### Crystals that contain tin: mean nearest-neighbour distance and density

Calculations with PET-OMat-S in UPET 0.3.1 give the mean nearest-neighbour distance and density of the 18 crystals that contain tin listed in the table below. One column stands apart: the mean atomic mass is fixed by the formula and is not a result of the calculations.

| crystal | structure | mean nearest-neighbour distance (Å) | mean atomic mass (u) | density (g/cm³) |
|---|---|---|---|---|
| Si7Sn | I-42m | 2.3940 | 39.4 | 2.98 |
| Mg6SnAs | Amm2 | 2.9230 | 42.4 | 3.13 |
| SiGeSnO6 | P1 | 1.7150 | 35.0 | 3.82 |
| Si3Ge2Sn | P3m1 | 2.4514 | 58.0 | 4.05 |
| HfSnTeSe2S | P1 | 2.5138 | 102.5 | 4.77 |
| SiSnC2 | P6_3mc | 1.9670 | 42.7 | 5.30 |
| Ge3SnSe4 | C2/m | 2.7850 | 81.6 | 5.62 |
| CdCu3SiSnO8 | R3m | 1.8840 | 41.3 | 5.88 |
| Sn3Te2S | I4/mmm | 2.9945 | 107.2 | 5.88 |
| CdSn2O5 | Cmcm | 2.0808 | 53.7 | 6.06 |
| BaNaSnBiO6 | F-43m | 2.2583 | 58.4 | 6.54 |
| Pr2MgSnO6 | P4/mmm | 2.1333 | 52.1 | 6.68 |
| ZnCdSnPb2Se5 | Cm | 2.7601 | 110.6 | 6.79 |
| TiSnPb3C3 | P3m1 | 2.3196 | 103.0 | 8.40 |
| CuAgSn | I4mm | 2.7961 | 96.7 | 8.82 |
| SnPb | R-3m | 3.4586 | 163.0 | 8.98 |
| Ni2CuSn | Pm-3m | 2.5363 | 74.9 | 9.26 |
| PrPtSn | P-62m | 2.9569 | 151.6 | 10.64 |

A larger mean nearest-neighbour distance mostly goes together with a higher mean atomic mass in this table, although some crystals depart from this. Compare Mg6SnAs with TiSnPb3C3. The mean nearest-neighbour distance is 2.9230 Å for Mg6SnAs and 2.3196 Å for TiSnPb3C3, so that of Mg6SnAs is larger. Even so, the mean atomic mass of Mg6SnAs, 42.4 u, is lower than that of TiSnPb3C3, 103.0 u. Of all the crystals in the table, SnPb has the largest mean nearest-neighbour distance, 3.4586 Å, and SiGeSnO6 the smallest, 1.7150 Å. A similar mean nearest-neighbour distance does not mean a similar mean atomic mass, as Mg6SnAs and PrPtSn show. Their mean nearest-neighbour distance is 2.9230 Å and 2.9569 Å, their mean atomic mass 42.4 u and 151.6 u.